Calculated values of ionisation energy and minimum direct gap for 15 films with (010) faces follow. Method: PBE0@PBE. Program: GPAW. Before these calculations, each structure was relaxed with PBEsol.

| crystal | crystal structure | film | ionisation energy (eV) | minimum direct gap (eV) |
|---|---|---|---|---|
| GaIn2As2P(010) | Cm | 8.3 Å | 5.764 | 2.46 |
| Si2Ge(010) | C2/m | 7.8 Å, H-capped | 5.383 | 2.54 |
| Ga5SbAs2P2(010) | Cm | 8.0 Å | 5.735 | 2.54 |
| AlGa2As3(010) | Imm2 | 12.1 Å | 5.826 | 2.69 |
| Rb2S(010) | Pnma | 7.6 Å | 3.919 | 2.98 |
| CsGaSe3(010) | P2_1/c | 19.2 Å | 5.327 | 3.58 |
| HfO2(010) | P2_1/c | 10.3 Å | 5.238 | 4.01 |
| MgGeN2(010) | Pna2_1 | 6.6 Å | 6.713 | 4.06 |
| LaYO3(010) | P2_1/m | 5.6 Å | 5.392 | 4.77 |
| Hf3SiO8(010) | Cmmm | 9.9 Å | 8.737 | 4.78 |
| MgSiN2(010) | Pna2_1 | 6.5 Å | 6.713 | 5.07 |
| GaPN2O(010) | Cm | 8.8 Å | 8.533 | 5.25 |
| Rb2K3Cl5(010) | C2/m | 5.3 Å | 6.959 | 6.20 |
| TaAlO4(010) | Pbcn | 5.6 Å | 9.162 | 7.07 |
| CaZnF4(010) | Cmmm | 7.1 Å | 10.506 | 8.10 |

The minimum direct gap mostly follows the ionisation energy, being larger in crystals whose ionisation energy is higher. The tendency fails for GaIn2As2P(010) compared with HfO2(010): ionisation energy 5.764 eV against 5.238 eV, yet minimum direct gap 2.46 eV against 4.01 eV, so its minimum direct gap is smaller despite its higher ionisation energy. CaZnF4(010) has the highest ionisation energy in the table (10.506 eV), Rb2S(010) the lowest ionisation energy (3.919 eV).